### Calculated mean nearest-neighbour distance, maximum zone-centre phonon frequency without LO shift and elastic constant C11 of crystals of three elements

Using UPET at the PET-OMAD-S level, we have calculated the mean nearest-neighbour distance, maximum zone-centre phonon frequency without LO shift and elastic constant C11 of 8 crystals of three elements. The results are collected in the table below. The mean atomic mass listed in the table is obtained from the composition alone and not from the calculations.

```
crystal,structure,mean nearest-neighbour distance (Å),"max. phonon at Γ, no LO shift (cm⁻¹)",mean atomic mass (u),C11 (GPa)
Na2HgCl3,P-3m1,2.84,209.5,58.8,43
Mg6AsP3,R-3m,2.59,375.1,31.4,113
BeGeBi2,P3m1,2.59,444.6,124.9,76
Zr5Al2C3,R-3m,2.42,576.6,54.6,252
HfTi2N3,P-3m1,2.14,588.7,52.7,440
InAgO2,P6_3/mmc,2.09,639.9,63.7,168
Zr3Ge3N8,R-3m,1.98,770.8,43.1,374
Al6PN5,P3m1,1.93,813.5,21.9,269
```

The highest elastic constant C11 in the table belongs to HfTi2N3 (440 GPa), and the lowest to Na2HgCl3 (43 GPa). The mean nearest-neighbour distance and the elastic constant C11 broadly move in opposite directions: where the former is larger, the latter is usually lower. One exception is HfTi2N3 relative to Al6PN5. The mean nearest-neighbour distance is 2.14 Å for HfTi2N3 and 1.93 Å for Al6PN5, but the elastic constant C11 of HfTi2N3, 440 GPa, is higher than the 269 GPa of Al6PN5. A mean elastic constant C11 of 361 GPa is obtained for the 3 crystals that contain nitrogen, as opposed to 130 GPa for the rest of the set.